## Crystals that contain zinc: calculated volume per atom, density and formation energy

The following table gives the volume per atom, density and formation energy for 13 crystals that contain zinc. These values come from PET-OMat-S+D3(BJ) calculations carried out in UPET. Mean atomic masses are obtained from the formula and are not results of the calculations.

| crystal | structure | volume per atom (Å³) | mean atomic mass (u) | density (g/cm³) | formation energy (eV/atom) |
|---|---|---|---|---|---|
| Mg2ZnCl6 | C2/m | 21.8 | 36 | 2.77 | -1.8815 |
| Mg2ZnSi3N6 | Cm | 10.7 | 24 | 3.66 | -0.8917 |
| ZnS | P3m1 | 19.5 | 49 | 4.16 | -0.8753 |
| Zn2SeS | Cm | 21.0 | 60 | 4.78 | -0.7602 |
| Zn6SeS5 | P-62m | 16.5 | 53 | 5.28 | -0.5602 |
| Zn3Te2Se | P3m1 | 26.3 | 88 | 5.57 | -0.4556 |
| Zn5Te4Se | Imm2 | 27.0 | 92 | 5.63 | -0.4333 |
| CsZnP | P-6m2 | 27.9 | 76 | 4.55 | -0.3907 |
| ZnGeN2 | Pna2_1 | 11.5 | 42 | 6.01 | -0.3351 |
| ZnPbTeSe | Pmm2 | 29.3 | 120 | 6.78 | -0.3049 |
| MgZn2Al3Sb3Te3 | Cm | 29.4 | 82 | 4.63 | -0.2707 |
| Zn2GeSnN4 | Pc | 12.5 | 47 | 6.27 | -0.2183 |
| ZnHg4Te5 | R3m | 33.8 | 151 | 7.41 | -0.1317 |

Where the mean atomic mass is higher, the volume per atom is usually larger too. The trend does not hold for Zn6SeS5 and Mg2ZnCl6. Although the mean atomic mass of Zn6SeS5 is higher (53 u compared with 36 u), its volume per atom is smaller, at 16.5 Å³ against 21.8 Å³.